## Maximum zone-centre phonon frequency without LO shift, minimum optical phonon frequency and mean nearest-neighbour distance for crystals that contain silicon

Below are 12 crystals that contain silicon with their maximum zone-centre phonon frequency without LO shift, minimum optical phonon frequency and mean nearest-neighbour distance. Each value was computed in the unnamed plane-wave code at the PBEsol level.

| crystal | max. phonon at Γ, no LO shift (cm⁻¹) | min. optical phonon at Γ (cm⁻¹) | mean nearest-neighbour distance (Å) |
|---|---|---|---|
| MoSiO5 (Amm2) | 897 | 115 | 1.803 |
| SiGeSn2O8 (P2/m) | 835 | 125 | 1.882 |
| HfBeSi (P6_3/mmc) | 691 | 131 | 2.339 |
| Ni2Pt2SiGe (P4mm) | 434 | 87 | 2.339 |
| Si7Sn (P3m1) | 483 | 56 | 2.382 |
| AuSi4 (Ccce) | 364 | 21 | 2.450 |
| Hf2TaSi2 (P4/mbm) | 454 | 99 | 2.558 |
| W2MoSi6 (C2/m) | 445 | 129 | 2.591 |
| ZrMoSi (Fmmm) | 433 | 134 | 2.601 |
| Zr2SiGe (Pmn2_1) | 353 | 125 | 2.630 |
| Zr3MoSi2 (Fmm2) | 386 | 131 | 2.672 |
| CaSi (Cmcm) | 382 | 151 | 2.739 |

Of all entries, CaSi shows the largest mean nearest-neighbour distance, 2.739 Å. At the other end is MoSiO5, with 1.803 Å. In most cases, where the maximum zone-centre phonon frequency without LO shift is higher, the mean nearest-neighbour distance is smaller. Compare ZrMoSi and AuSi4. ZrMoSi has the higher maximum zone-centre phonon frequency without LO shift, 433 cm⁻¹ against 364 cm⁻¹. Its mean nearest-neighbour distance, 2.601 Å, is still larger than the 2.450 Å of AuSi4. The same break in the trend appears for Hf2TaSi2 and Ni2Pt2SiGe. The maximum zone-centre phonon frequency without LO shift of Hf2TaSi2 (454 cm⁻¹) is higher than that of Ni2Pt2SiGe (434 cm⁻¹). Even so, the mean nearest-neighbour distance of Hf2TaSi2 (2.558 Å) is larger than that of Ni2Pt2SiGe (2.339 Å).